Lattice parameter a and density of crystals of the Cu3Au type

The table lists the lattice parameter a and density of 8 crystals of the Cu3Au type, calculated with mBEEF in VASP. The mean atomic mass followed from the formula and was not part of the calculated results.

```
crystal  mean atomic mass (u)   a (Å)  density (g/cm³)
InPd3                   108.5  3.9845            11.39
BaPb3                   189.7  5.0912             9.55
CaPb3                   165.4  4.9078             9.29
InCu3                    76.4  3.7838             9.36
TiAl3                    32.2  3.9452             3.48
InAu3                   176.4  4.1504            16.39
SrPb3                   177.3  4.9971             9.44
YPb3                    177.6  4.8389            10.41
```

At 5.0912 Å, BaPb3 showed the largest lattice parameter a of the table. InCu3 showed the smallest lattice parameter a, at 3.7838 Å. Crystals with a higher mean atomic mass mostly had a larger lattice parameter a as well. One exception was InCu3: its mean atomic mass was higher than that of TiAl3 (76.4 u against 32.2 u), yet its lattice parameter a was smaller (3.7838 Å against 3.9452 Å). For CaPb3 4.9078 Å, SrPb3 4.9971 Å, BaPb3 5.0912 Å, in which one element moved down its group, the lattice parameter a went up at every step.